Results for crystals of space group Pm-3m: calculated mean nearest-neighbour distance, density and formation energy

Listed below are the mean nearest-neighbour distance, density and formation energy of 9 crystals of space group Pm-3m, as obtained from calculations at the PET-OMAD-S level with UPET 0.3.1. The column for mean atomic mass is derived from the chemical formulae rather than from the calculations.

| crystal | mean nearest-neighbour distance (Å) | density (g/cm³) | formation energy (eV/atom) | mean atomic mass (u) |
|---|---|---|---|---|
| Cs3KCl4 | 3.3904 | 3.087 | -1.98 | 72.5 |
| La4SbAs3 | 3.1227 | 6.150 | -1.27 | 112.8 |
| Ba3CaS4 | 3.1052 | 4.023 | -2.06 | 72.5 |
| La4PS3 | 2.9285 | 5.643 | -1.95 | 85.3 |
| HfSn3Se8 | 2.8019 | 6.472 | -0.29 | 97.2 |
| Mg3PbS4 | 2.7126 | 4.247 | -1.12 | 51.0 |
| NaLi3Cl4 | 2.6182 | 2.147 | -1.83 | 23.2 |
| Ta3NbC4 | 2.2213 | 12.950 | -0.68 | 85.5 |
| Ga3InN4 | 2.1810 | 7.603 | 0.00 | 47.5 |

The highest formation energy in the table belongs to Ga3InN4, with 0.00 eV/atom. At the other end of the range lies Ba3CaS4, with -2.06 eV/atom. On the whole, a higher density is accompanied by a higher formation energy. One departure from the trend concerns Ba3CaS4 and NaLi3Cl4. With 4.023 g/cm³ against 2.147 g/cm³, Ba3CaS4 has the higher density, but its formation energy (-2.06 eV/atom) is lower than that of NaLi3Cl4 (-1.83 eV/atom). The 3 crystals that contain sulfur have a mean formation energy of -1.71 eV/atom, compared with -1.01 eV/atom for the remaining ones.